### Young's modulus, bulk modulus and mean nearest-neighbour distance for a set of crystals that contain iridium

The table lists the Young's modulus, bulk modulus and mean nearest-neighbour distance of 10 crystals that contain iridium, calculated with PBEsol in VASP 6.6.1.

```
crystal	structure	Young's modulus (GPa)	bulk modulus (GPa)	mean nearest-neighbour distance (Å)
AuIrS2	R-3m	106	135	2.305
Al2CuIr	P-6m2	193	161	2.572
ZrIrSi3	I4mm	100	161	2.431
TaNbIr6	Fm-3m	567	354	2.746
Ta2Co5Ir	Amm2	360	287	2.486
CeIrAs	P6_3/mmc	68	140	2.670
IrW7	Pm-3	396	331	2.575
LaIr2	cubic Laves	195	196	2.857
Li2CdIr	F-43m	55	84	2.698
Co2IrMo	P4/mmm	428	311	2.580
```

Crystals with a higher Young's modulus mostly also have a higher bulk modulus. AuIrS2 has a higher Young's modulus than ZrIrSi3 (106 GPa against 100 GPa), but its bulk modulus is lower (135 GPa against 161 GPa). The bulk modulus is highest for TaNbIr6 (354 GPa) and lowest for Li2CdIr (84 GPa).